What follows are the calculated effective electron mass and maximum atomic spin moment of 11 crystals that contain fluorine. The method was PBE, and the program was VASP.

```
crystal	electron mass (mₑ)	max. spin moment of an atom (μB)
RbKMnF4 (I4mm)	0.52	4.566
VF2 (rutile)	0.57	2.699
MgMnF4 (Cmmm)	0.52	4.583
KTl2MoF6 (Fm-3m)	0.53	2.529
RbVF3 (P6_3/mmc)	0.60	2.646
Mn3ZnF8 (P2/m)	0.49	4.596
MgMn2F6 (P-3m1)	0.48	4.606
RbNiF3 (cubic perovskite)	2.32	1.583
LiInNi2F8 (I422)	5.14	1.696
FeSnF4 (Cmmm)	0.79	3.653
LiCr2InF8 (I422)	0.73	3.659
```

In most cases, the crystals with the larger effective electron mass show the smaller maximum atomic spin moment. FeSnF4 and KTl2MoF6 go against this tendency. FeSnF4 has the larger effective electron mass, 0.79 mₑ against 0.53 mₑ. Yet its maximum atomic spin moment is larger, 3.653 μB against 2.529 μB.

MgMn2F6 has the largest maximum atomic spin moment in the table. The smallest belongs to RbNiF3. Take RbKMnF4 and KTl2MoF6. Their effective electron mass is almost equal, at 0.52 mₑ and 0.53 mₑ. Yet the maximum atomic spin moment is 4.566 μB for one and 2.529 μB for the other.